For 17 crystals of space group P4mm we computed the minimum direct gaps at the HSE06 level in VASP. The results are given in the following table. All calculations start from structures relaxed with PBE. The mean atomic mass column is derived from the formula alone and is not part of the computed results.

```
crystal     minimum direct gap (eV)  mean atomic mass (u)
MgTiO3                        4.901                  24.0
LiNbO3                        4.128                  29.6
NaTi2BiO6                     4.062                  42.4
BaSrTi2O6                     3.846                  41.7
Sr2ZrTiO6                     3.839                  41.0
Ba2SrTi3O9                    3.747                  43.3
PbZrO3                        3.745                  69.3
ScBiO3                        3.325                  60.4
Ti2SnPbO6                     3.292                  51.8
HfTi2Sn3O9                    3.127                  51.6
BaCa2AsP                      2.551                  64.7
Ba2TiPbO6                     2.546                  62.6
MoTeO6                        2.461                  39.9
TiPbSO2                       2.342                  63.8
YSc2InN4                      1.459                  43.7
Zn2PbAsP                      1.175                  88.8
La2AsClF2                     0.866                  71.0
```

The largest minimum direct gap in the table belongs to MgTiO3 (4.901 eV), and the smallest to La2AsClF2 (0.866 eV). On the whole, the minimum direct gap goes down as the mean atomic mass goes up: where the mean atomic mass is higher, the minimum direct gap is mostly smaller. The trend does not hold for PbZrO3 and YSc2InN4. The mean atomic mass is 69.3 u for PbZrO3 and 43.7 u for YSc2InN4, while the minimum direct gap is 3.745 eV for PbZrO3, which is larger than the 1.459 eV of YSc2InN4. We see this again when comparing ScBiO3 with MoTeO6. The mean atomic mass is 60.4 u for ScBiO3 and 39.9 u for MoTeO6, and the minimum direct gap is 3.325 eV and 2.461 eV respectively, so ScBiO3 combines the higher mean atomic mass with the larger minimum direct gap of the two. Ba2SrTi3O9 and YSc2InN4 have nearly the same mean atomic mass (43.3 u and 43.7 u), but clearly different minimum direct gaps: 3.747 eV for Ba2SrTi3O9 and 1.459 eV for YSc2InN4. If we take only the 13 crystals that contain oxygen, the mean minimum direct gap is 3.489 eV. For the rest it is 1.513 eV.